Listed are 11 crystals that contain cadmium together with their band gap, mean nearest-neighbour distance and maximum zone-centre phonon frequency without LO shift. The values were calculated in the unnamed plane-wave code with r2SCAN.

\begin{tabular}{lrrrr}
\hline
crystal & structure & band gap (eV) & mean nearest-neighbour distance (Å) & max. phonon at Γ, no LO shift (cm⁻¹) \\
\hline
TaGaCd2Bi4 & Pmm2 & 0.0 & 2.773 & 179 \\
CdSnTeSe & P3m1 & 0.0 & 2.788 & 149 \\
La2CdCu & P4/mmm & 0.0 & 3.217 & 109 \\
Cd5Te4Se & R3m & 0.8 & 2.782 & 183 \\
MgCd2HgSe4 & I-42m & 1.1 & 2.607 & 282 \\
MgCd5Se6 & P3m1 & 1.3 & 2.635 & 298 \\
MgCdSe2 & R3m & 1.9 & 2.596 & 281 \\
CdZnS2 & Pmn2\_1 & 2.0 & 2.383 & 322 \\
Mg2Zn2CdSe5 & I-4m2 & 2.0 & 2.518 & 335 \\
CdSeO4 & Cmcm & 2.7 & 1.744 & 933 \\
KCdCO3F & P-6m2 & 2.7 & 1.757 & 1470 \\
\hline
\end{tabular}

For most pairs of crystals in the table, the one with the larger mean nearest-neighbour distance has the smaller band gap. An exception is Cd5Te4Se compared with TaGaCd2Bi4: its mean nearest-neighbour distance is larger, 2.782 Å against 2.773 Å, yet its band gap, 0.8 eV, is larger than the 0.0 eV of TaGaCd2Bi4.